Crystals of space group R-3m that contain oxygen: band gaps

For 11 crystals of space group R-3m that contain oxygen, the band gaps were calculated with r2SCAN using GPAW, and the results are collected in the following table. Structural relaxation was done separately, with PBE, before the properties were calculated. Unlike the other columns, the mean atomic mass is not calculated but is fixed by the chemical formula.

| crystal | band gap (eV) | mean atomic mass (u) |
|---|---|---|
| LiCoO2 | 1.805 | 24 |
| K2ZrB2O6 | 4.087 | 26 |
| LiAsO2 | 1.266 | 28 |
| K2ZrAl2O6 | 3.408 | 29 |
| MgZnO2 | 3.120 | 30 |
| AlCuO2 | 2.103 | 31 |
| LiSbO2 | 0.789 | 40 |
| AlAgO2 | 1.781 | 42 |
| LiBiO2 | 1.500 | 62 |
| AlAuO2 | 0.903 | 64 |
| Cs2O | 0.788 | 94 |

The band gap ranges from 0.788 eV for Cs2O to 4.087 eV for K2ZrB2O6. A larger band gap usually goes together with a lower mean atomic mass in this table. The comparison of K2ZrAl2O6 with LiCoO2 runs against this pattern. Although K2ZrAl2O6 has a larger band gap (3.408 eV versus 1.805 eV), its mean atomic mass of 29 u is higher than that of LiCoO2 (24 u). The same kind of departure appears when AlCuO2 is compared with LiAsO2. At 2.103 eV, the band gap of AlCuO2 is larger than that of LiAsO2, which is 1.266 eV, but the mean atomic mass of AlCuO2, at 31 u, is higher than the value of 28 u for LiAsO2. In the series AlCuO2 2.103 eV, AlAgO2 1.781 eV, AlAuO2 0.903 eV, only one element changes, moving down a group of the periodic table, and the band gap falls at each step. The crystals LiSbO2 and Cs2O have nearly the same band gap (0.789 eV and 0.788 eV), but clearly different values of mean atomic mass (40 u and 94 u).